For 15 point defects in crystals that contain niobium, the density of states near the Fermi level and distance to the site's neighbours given below were computed with CP2K at the rev-vdW-DF2 level.

| crystal | crystal structure | defect | DOS within 0.4 eV of the Fermi level (states/eV per atom) | mean distance to neighbours (Å) |
|---|---|---|---|---|
| Hf3Nb2Al3 | P6_3/mcm | 25% Sc | 0.8 | 2.81 |
| Nb4AsP3 | C2 | 25% Hf | 0.5 | 2.62 |
| NbS2 | R3m | 25% Sb | 0.5 | 2.70 |
| HfNbS4 | P-3m1 | 25% Bi | 0.4 | 3.07 |
| NbMoS4 | – | 25% Al, sheet | 0.4 | 2.52 |
| Nb2Mo2Se3S5 | P3m1 | 11.1% Sb | 0.4 | 2.99 |
| ZrTi3NbN5 | I4mm | 20% S | 0.4 | 2.58 |
| NbWSe4 | P-6m2 | Ta-doped, cell of 24 atoms | 0.4 | 2.59 |
| NbMoSeS3 | P3m1 | P-doped, cell of 24 atoms | 0.4 | 2.44 |
| TiNbAlC | P-3m1 | 25% Hf | 0.3 | 2.22 |
| Nb2AsP | Imm2 | 11.1% Si | 0.3 | 2.60 |
| NbC | rock salt | 12.5% N | 0.3 | 2.29 |
| Hf2TaNbC4 | P2/m | 25% B | 0.3 | 2.30 |
| NbWCN | P3m1 | 11.1% Ta | 0.2 | 2.23 |
| TiNbPb2O6 | Pmm2 | 8.33% N | 0.2 | 2.05 |

The largest distance to the site's neighbours in the table, 3.07 Å, belongs to HfNbS4 with 25% Bi, and the smallest, 2.05 Å, to TiNbPb2O6 with 8.33% N. A larger distance to the site's neighbours is, for the most part, accompanied by a higher density of states near the Fermi level. One departure from the trend concerns HfNbS4 with 25% Bi and Nb4AsP3 with 25% Hf: the distance to the site's neighbours of HfNbS4 with 25% Bi is larger (3.07 Å versus 2.62 Å), yet its density of states near the Fermi level (0.4 states/eV per atom) is lower than that of Nb4AsP3 with 25% Hf (0.5 states/eV per atom). A comparable exception arises for Nb2AsP with 11.1% Si and P-doped NbMoSeS3. The larger distance to the site's neighbours belongs to Nb2AsP with 11.1% Si (2.60 Å, compared with 2.44 Å for P-doped NbMoSeS3), but the density of states near the Fermi level of Nb2AsP with 11.1% Si, 0.3 states/eV per atom, is lower than that of P-doped NbMoSeS3, 0.4 states/eV per atom. The mean distance to the site's neighbours is 2.26 Å for the 4 crystals that contain carbon and 2.63 Å for all others.